Crystals that contain magnesium: volume per atom and minimum optical phonon frequency

What follows is a table of 12 crystals that contain magnesium together with their volume per atom and minimum optical phonon frequency. The values are not measured but calculated, using PBE as implemented in VASP 6.6.1.

| crystal | volume per atom (Å³) | min. optical phonon at Γ (cm⁻¹) |
|---|---|---|
| MgTiO3 (cubic perovskite) | 11.29 | -249.8 |
| SrMgCl4 (R-3m) | 25.32 | -137.3 |
| MgMoPb2O6 (I4/m) | 12.93 | -65.4 |
| MgHf2Nb (Pmm2) | 21.05 | 30.2 |
| Na3YMgSe4 (P-43m) | 29.25 | 34.2 |
| Mg5Te2SeS2 (I-4m2) | 27.94 | 41.1 |
| Cs2Mg2BiSb (P4mm) | 38.70 | 47.3 |
| Mg4Te3Se (P-43m) | 32.42 | 57.6 |
| Mg3Se2S (I-4m2) | 25.55 | 73.2 |
| Mg3ZnO4 (Pmmm) | 9.74 | 144.7 |
| MgGeO3 (R32) | 9.99 | 201.3 |
| MgTiO3 (R-3) | 10.51 | 215.6 |

Of the crystals listed, Cs2Mg2BiSb has the largest volume per atom, 38.70 Å³, and Mg3ZnO4 the smallest, at 9.74 Å³. No clear connection between the volume per atom and the minimum optical phonon frequency can be made out in this table. SrMgCl4, with a volume per atom of 25.32 Å³, and Mg3Se2S, with 25.55 Å³, are hardly to be told apart by this measure, but their minimum optical phonon frequencies, -137.3 cm⁻¹ and 73.2 cm⁻¹, are clearly different.

As the table of phonon frequencies is read, it should be kept in mind that a negative number represents an imaginary frequency, which in turn means that the structure cannot be stable in this form.